### Computed mean nearest-neighbour distance and formation energy: crystals of two elements

We calculated the mean nearest-neighbour distance and formation energy for 8 crystals of two elements and collected the results in the table below. The method was LDA, and the program was VASP 6.6.1. The mean atomic mass in the table was not a result of the calculations. It followed directly from the chemical formula.

```
crystal	mean nearest-neighbour distance (Å)	formation energy (eV/atom)	mean atomic mass (u)
NbRe2 (CdI2 type)	2.703	0.01	155
In4Au3 (I4/mmm)	2.938	-0.10	150
PbO (rock salt)	2.564	-1.18	112
TiMo7 (C2/m)	2.677	-0.11	90
Cu5Ag3 (I4/mmm)	2.626	0.11	80
Ni3Pd (Pmmm)	2.430	0.05	71
Fe3Pd (R-3m)	2.489	0.17	68
AlCu (C2/m)	2.423	-0.25	45
```

Of all the crystals, In4Au3 had the largest mean nearest-neighbour distance (2.938 Å), while AlCu had the smallest (2.423 Å). Next we compared the mean atomic mass with the mean nearest-neighbour distance. Crystals with a higher mean atomic mass mostly had a larger mean nearest-neighbour distance as well, though not in every case. Not all crystals followed this. Compared with In4Au3, NbRe2 had a higher mean atomic mass, 155 u against 150 u, and still a smaller mean nearest-neighbour distance, 2.703 Å against 2.938 Å.